In the table, 10 crystals of space group Imma that contain titanium are given with their Debye temperature, longitudinal speed of sound and density, which were obtained from PET-OMat-S calculations in UPET. Mean atomic masses are taken from the formulas and are not results of the calculations.

```
crystal	elastic Debye temperature (K)	longitudinal speed of sound (km/s)	mean atomic mass (u)	density (g/cm³)
TiSnSe4	211	3.3	80.41	5.19
SrTiMnSe4	226	3.9	72.33	4.55
Li2ZrTi	276	4.0	38.24	3.13
TiVW	278	4.8	94.22	9.71
TiSnS4	310	4.5	49.14	3.65
TiTaMo	328	5.2	108.26	10.58
TiFePd	382	5.4	70.04	7.85
CaTi2S4	388	6.2	37.72	2.92
TiCoCu	412	5.7	56.78	7.33
TiCrN2	723	8.1	31.97	5.77
```

- For TiCrN2, a longitudinal speed of sound of 8.1 km/s is calculated, which is the highest in the table. The lowest longitudinal speed of sound is that of TiSnSe4, 3.3 km/s.
- In general, the longitudinal speed of sound is higher where the Debye temperature is higher.
- An exception is found for TiSnS4 and TiVW: the Debye temperature of TiSnS4 is higher (310 K against 278 K), yet its longitudinal speed of sound is lower (4.5 km/s against 4.8 km/s).